### Computed substitution energy, distance to the site's neighbours, change in volume per atom and density of states near the Fermi level of point defects in crystals that contain vanadium

Calculations with r2SCAN in the unnamed code gave substitution energy, distance to the site's neighbours, change in volume per atom and density of states near the Fermi level for 14 point defects in crystals that contain vanadium. The table collects the results.

| crystal | crystal structure | defect | substitution energy (eV) | mean distance to neighbours (Å) | change in volume (%) | DOS within 0.4 eV of the Fermi level (states/eV per atom) |
|---|---|---|---|---|---|---|
| VGaC2 | P3m1 | Ge-doped, cell of 32 atoms | -0.35 | 1.986 | -1.0 | 0.342 |
| ZrV2 | I4_1/amd | Hf-doped, +2.4% biaxial strain in the (001) plane, cell of 24 atoms | -0.17 | 3.038 | 0.5 | 1.683 |
| V3Sn | Pm-3n | Mo-doped, cell of 32 atoms | -0.07 | 2.878 | 0.4 | 1.208 |
| VIr | P4/mmm | Nb-doped, cell of 32 atoms | 0.03 | 2.757 | 1.2 | 0.988 |
| V3Si | Pm-3n | Mn-doped, cell of 32 atoms | 0.04 | 2.691 | -1.0 | 1.116 |
| V3Ni | Pm-3n | Mo-doped, cell of 32 atoms | 0.36 | 2.720 | 0.7 | 1.279 |
| Ta3Nb2VC3 | P3m1 | Sc-doped, cell of 36 atoms | 0.50 | 2.260 | 0.5 | 0.402 |
| VRh | P4/mmm | Co-doped, cell of 32 atoms | 0.81 | 2.602 | -0.8 | 1.027 |
| V5S4 | I4/m | Se-doped, cell of 27 atoms | 0.82 | 2.497 | 1.1 | 0.603 |
| Ti3VSi2Ge2 | Pmmm | Sn-doped, cell of 32 atoms | 1.03 | 2.844 | 1.6 | 0.602 |
| V5SiB2 | I4/mcm | Hf-doped, cell of 32 atoms | 1.06 | 2.367 | 2.5 | 0.441 |
| VRuN | I-4m2 | Se-doped, cell of 30 atoms | 2.84 | 2.389 | 4.9 | 0.734 |
| VO2 | P4_2/mnm | Fe-doped, cell of 24 atoms | 3.33 | 1.988 | 0.5 | 0.409 |
| VB2 | P6/mmm | N-doped, cell of 24 atoms | 3.64 | 1.636 | 0.8 | 0.487 |

Of the crystals in the table, Hf-doped ZrV2 has the highest density of states near the Fermi level, at 1.683 states/eV per atom. The lowest density of states near the Fermi level belongs to Ge-doped VGaC2, at 0.342 states/eV per atom. Crystals with a higher density of states near the Fermi level mostly have a larger distance to the site's neighbours as well. The rule has exceptions. Compare Co-doped VRh with Sn-doped Ti3VSi2Ge2. The density of states near the Fermi level of Co-doped VRh is higher: 1.027 states/eV per atom against 0.602 states/eV per atom. The distance to the site's neighbours of Co-doped VRh is smaller: 2.602 Å against 2.844 Å. The energies are for neutral defects. Exchange of atoms is with the pure elements.